# Calculated densities of states near the Fermi level for crystals of space group P4mm

We calculated the densities of states near the Fermi level of 9 crystals of space group P4mm with r2SCAN, using VASP. The table collects the results. The crystal structures were relaxed beforehand with PBE, a different method from the one used here. Mean atomic mass comes straight from the formula, not from the calculations.

| crystal | DOS within 0.2 eV of the Fermi level (states/eV per atom) | mean atomic mass (u) |
|---|---|---|
| SrZrPd4Si4 | 0.502 | 71.69 |
| La2Pd3IrSn4 | 0.543 | 126.41 |
| NbCr2WN2 | 0.373 | 68.13 |
| Cr2WMoN2 | 0.442 | 68.63 |
| La2Pd3IrSi4 | 0.492 | 90.16 |
| La2Pd3IrPb4 | 0.629 | 161.81 |
| La2Pd3IrGe4 | 0.532 | 107.98 |
| MgHfOs2C4 | 0.481 | 78.91 |
| TaAlCoNi | 0.677 | 81.39 |

The density of states near the Fermi level ranges from 0.373 states/eV per atom for NbCr2WN2 up to 0.677 states/eV per atom for TaAlCoNi. Crystals with a higher mean atomic mass mostly have a higher density of states near the Fermi level too. La2Pd3IrSn4 and TaAlCoNi go against this. La2Pd3IrSn4 has the higher mean atomic mass, 126.41 u to 81.39 u, while its density of states near the Fermi level of 0.543 states/eV per atom is lower than the 0.677 states/eV per atom of TaAlCoNi. In La2Pd3IrSi4 0.492 states/eV per atom, La2Pd3IrGe4 0.532 states/eV per atom, La2Pd3IrSn4 0.543 states/eV per atom, La2Pd3IrPb4 0.629 states/eV per atom, one element moves down its group and the density of states near the Fermi level increases step by step.